## Calculated shear modulus and volume per atom of crystals of space group C2/m

For 14 crystals of space group C2/m, I ran MACE-MPA-0 calculations in MACE 0.3.16 and collected the shear modulus and volume per atom in the table below.

```json
[
  {"crystal": "Fe4Ni", "shear modulus (GPa)": 75.9, "volume per atom (Å³)": 11.79},
  {"crystal": "Lu4ZrSe4O4", "shear modulus (GPa)": 39.1, "volume per atom (Å³)": 18.94},
  {"crystal": "Ni3Pd", "shear modulus (GPa)": 81.3, "volume per atom (Å³)": 12.12},
  {"crystal": "Co3Ni3Pt2", "shear modulus (GPa)": 109.3, "volume per atom (Å³)": 12.39},
  {"crystal": "MoSiGe", "shear modulus (GPa)": 148.0, "volume per atom (Å³)": 14.49},
  {"crystal": "Ta2S5", "shear modulus (GPa)": 14.2, "volume per atom (Å³)": 30.54},
  {"crystal": "Co3Pd", "shear modulus (GPa)": 93.0, "volume per atom (Å³)": 12.21},
  {"crystal": "Mn2Fe2CoNiPt2", "shear modulus (GPa)": 82.7, "volume per atom (Å³)": 13.05},
  {"crystal": "Mg2Zn2SiGeS8", "shear modulus (GPa)": 23.6, "volume per atom (Å³)": 19.46},
  {"crystal": "Ge5Se3S2", "shear modulus (GPa)": 32.3, "volume per atom (Å³)": 21.72},
  {"crystal": "HfRuPb2O6", "shear modulus (GPa)": 57.0, "volume per atom (Å³)": 13.48},
  {"crystal": "Ta4VCr2N7", "shear modulus (GPa)": 60.4, "volume per atom (Å³)": 9.90},
  {"crystal": "BaAu2PbO4", "shear modulus (GPa)": 13.6, "volume per atom (Å³)": 20.11},
  {"crystal": "In4TeSeO4", "shear modulus (GPa)": 25.8, "volume per atom (Å³)": 19.53}
]
```

The shear modulus and the volume per atom tend to move in opposite directions in this table. MoSiGe and Ta4VCr2N7 go against this: the shear modulus of MoSiGe is higher (148.0 GPa against 60.4 GPa), yet its volume per atom is larger (14.49 Å³ against 9.90 Å³). The mean volume per atom is 23.91 Å³ among the 3 crystals that contain sulfur and 14.36 Å³ among the others.